The following table gives the volume per atom and density for 18 crystals that contain tantalum. These values come from vdW-DF-cx calculations carried out in SIESTA. The mean atomic mass is not a calculated result but follows directly from the chemical formula.

| crystal | volume per atom (Å³) | mean atomic mass (u) | density (g/cm³) |
|---|---|---|---|
| Li5TaO5 (C2/m) | 9.951 | 27 | 4.48 |
| TaN (rock salt) | 10.596 | 97 | 15.28 |
| TaNbC2 (R-3m) | 11.094 | 74 | 11.15 |
| HfTaMoC3 (Imm2) | 11.171 | 82 | 12.17 |
| ZrTa2C3 (C2/c) | 11.561 | 82 | 11.71 |
| ZrTa2C3 (Immm) | 11.562 | 82 | 11.71 |
| TaSbO5 (Pmma) | 14.198 | 55 | 6.39 |
| TaBiO4 (Cmmm) | 14.390 | 76 | 8.73 |
| TaIrWMo (F-43m) | 15.781 | 163 | 17.18 |
| TaWSi (P3m1) | 16.478 | 131 | 13.20 |
| Ta4CBr (P4mm) | 16.859 | 136 | 13.39 |
| ZrTiTa12 (R-3) | 17.933 | 165 | 15.28 |
| LiTaS3 (R3c) | 18.675 | 57 | 5.05 |
| TaW3TeS7 (Cm) | 18.963 | 90 | 7.91 |
| TaIN (P3m1) | 19.116 | 107 | 9.32 |
| TaMoTeSe3 (P3m1) | 22.207 | 107 | 7.99 |
| LiTaCu2S4 (P-42m) | 22.472 | 55 | 4.09 |
| TaMoTe4 (Pm) | 25.466 | 131 | 8.56 |

The density mostly increases together with the mean atomic mass. Compared with HfTaMoC3, TaMoTe4 has a higher mean atomic mass (131 u against 82 u) but a lower density (8.56 g/cm³ against 12.17 g/cm³), contrary to the trend. More room per atom makes TaMoTe4 the less dense of the two. With 25.466 Å³ per atom against 11.171 Å³ for HfTaMoC3, it is less dense despite its heavier atoms. Of the crystals in the table, TaIrWMo has the highest density (17.18 g/cm³) and LiTaCu2S4 the lowest density (4.09 g/cm³). Whether each of these crystals can be synthesised is not established by such calculations. Some of them exist only on paper.